Summary of transverse speed of sound, Young's modulus and maximum zone-centre phonon frequency without LO shift in crystals of space group P3m1

Below are 12 crystals of space group P3m1 with their transverse speed of sound, Young's modulus and maximum zone-centre phonon frequency without LO shift, all computed at the MACE-MPA-0 level using MACE 0.3.16.

| crystal | transverse speed of sound (km/s) | Young's modulus (GPa) | max. phonon at Γ, no LO shift (cm⁻¹) |
|---|---|---|---|
| In3AsP2 | 2.3 | 67 | 321.8 |
| Co10NiCu | 3.1 | 228 | 259.9 |
| Ti2CrCN2 | 5.3 | 395 | 578.9 |
| Co5CuAg6 | 2.1 | 108 | 224.4 |
| CoNiPtSi6 | 2.5 | 107 | 363.4 |
| In6Sb2P3N | 1.7 | 41 | 517.5 |
| Al2CS | 4.6 | 142 | 705.5 |
| AlGaIn6N8 | 3.1 | 158 | 632.3 |
| SrMgCuP2 | 3.0 | 82 | 329.6 |
| HfW2Mo3C6 | 3.5 | 390 | 650.4 |
| BaInAuAs2 | 1.6 | 48 | 159.3 |
| AlCoCu | 2.9 | 148 | 283.4 |

The highest maximum zone-centre phonon frequency without LO shift in the table belongs to Al2CS (705.5 cm⁻¹), the lowest to BaInAuAs2 (159.3 cm⁻¹). As the maximum zone-centre phonon frequency without LO shift rises, the transverse speed of sound mostly rises too, though not in every case. Compare In6Sb2P3N and Co10NiCu: In6Sb2P3N has the higher maximum zone-centre phonon frequency without LO shift, 517.5 cm⁻¹ against 259.9 cm⁻¹, yet its transverse speed of sound of 1.7 km/s is lower than the 3.1 km/s found for Co10NiCu. Mean maximum zone-centre phonon frequency without LO shift: 644.9 cm⁻¹ for the 3 crystals that contain carbon, 343.5 cm⁻¹ for the others.